# Films with (001) faces, computed ionisation energy, band gap and surface energy

Below are the ionisation energy, band gap and surface energy of 11 films with (001) faces, each obtained from a PBEsol calculation in VASP.

| crystal | crystal structure | film | ionisation energy (eV) | band gap (eV) | surface energy (J/m²) |
|---|---|---|---|---|---|
| Pb2P2S7(001) | C2 | 7.3 Å | 5.86 | 2.026 | 0.1 |
| LiInO2(001) | I4_1/amd | 9.3 Å | 5.31 | 1.109 | 0.9 |
| Na3SbS4(001) | I-43m | 7.1 Å | 6.38 | 2.193 | 0.2 |
| RuTe2(001) | Pa-3 | 12.8 Å | 4.88 | 0.259 | 1.0 |
| CdS(001) | rock salt | 5.4 Å | 5.35 | 0.858 | 0.3 |
| YNbO4(001) | P2/c | 13.1 Å | 7.24 | 3.340 | 1.0 |
| HfO2(001) | Pbca | 5.0 Å | 7.38 | 3.189 | 1.7 |
| Zn2Te3O8(001) | C2/c | 11.5 Å | 5.85 | 3.259 | 0.4 |
| Mg4ZnO5(001) | Immm | 22.4 Å | 4.64 | 1.912 | 2.3 |
| YAsO4(001) | I4_1/a | 5.6 Å | 7.42 | 3.767 | 0.8 |
| SrCaSi(001) | Pnma | 18.0 Å | 2.52 | 0.306 | 0.7 |

A higher ionisation energy mostly goes with a larger band gap in this table. Na3SbS4(001) runs against this: its ionisation energy is higher than that of Zn2Te3O8(001) (6.38 eV against 5.85 eV), yet its band gap is smaller (2.193 eV against 3.259 eV). The largest band gap belongs to YAsO4(001), at 3.767 eV. The smallest band gap belongs to RuTe2(001), at 0.259 eV.